# Data set: lattice parameter c and minimum optical phonon frequency of crystals of space group Cc that contain phosphorus

What follows is a table of lattice parameter c and minimum optical phonon frequency for 6 crystals of space group Cc that contain phosphorus, computed with UPET 0.3.1 at the PET-OMAD-S level. The mean atomic mass listed here follows from the formula and is therefore independent of the calculations.

| crystal | mean atomic mass (u) | c (Å) | min. optical phonon at Γ (cm⁻¹) |
|---|---|---|---|
| TaNb2P3 | 76.6 | 6.108 | 114.6 |
| AgHgPS3 | 72.6 | 7.602 | 32.2 |
| Ga2BP3 | 40.5 | 6.186 | 94.5 |
| Ga2InP3 | 57.9 | 6.819 | 58.8 |
| AlGa2P3 | 43.2 | 6.674 | 77.2 |
| ZnSnAsP | 72.5 | 7.031 | 65.5 |

Among the crystals listed, the highest minimum optical phonon frequency belongs to TaNb2P3 (114.6 cm⁻¹) and the lowest minimum optical phonon frequency to AgHgPS3 (32.2 cm⁻¹). A higher minimum optical phonon frequency mostly goes together with a smaller lattice parameter c in this set, with some exceptions. Set against Ga2InP3, ZnSnAsP breaks the pattern: with 65.5 cm⁻¹ its minimum optical phonon frequency is higher than the 58.8 cm⁻¹ of Ga2InP3, but with 7.031 Å its lattice parameter c is larger than the 6.819 Å of Ga2InP3.